**Elastic constant C44 and Young's modulus for a set of crystals of space group Fd-3m**

The table covers 12 crystals of space group Fd-3m. Their elastic constant C44 and Young's modulus were not measured but calculated, using PET-MAD-S 1.6 as implemented in UPET.

| crystal | C44 (GPa) | Young's modulus (GPa) |
|---|---|---|
| In3Te4 | 16 | 29.17 |
| LiAl | 59 | 89.58 |
| Zn3O4 | 74 | 76.58 |
| Ga3Te4 | 25 | 36.22 |
| CsW2N6 | 27 | 52.05 |
| SiO2 | 81 | 143.75 |
| SnO2 | 26 | 43.35 |
| V2Pb2O7 | 52 | 155.06 |
| Al3Te4 | 32 | 60.84 |
| TiS2 | 40 | 82.16 |
| Al3S4 | 46 | 92.62 |
| GeO2 | 56 | 97.45 |

The elastic constant C44 was highest for SiO2 and lowest for In3Te4, with values of 81 GPa and 16 GPa. A higher elastic constant C44 tended to go with a higher Young's modulus in this table. Zn3O4 and V2Pb2O7 did not fit this. The elastic constant C44 of Zn3O4 was higher (74 GPa against 52 GPa), but its Young's modulus, 76.58 GPa, was lower than the 155.06 GPa of V2Pb2O7. For the series Al3Te4 32 GPa, Ga3Te4 25 GPa, In3Te4 16 GPa, where one element was replaced by the next heavier one in its group each time, the elastic constant C44 fell throughout. The 3 crystals that contain tellurium had a mean elastic constant C44 of 24 GPa, the others one of 51 GPa.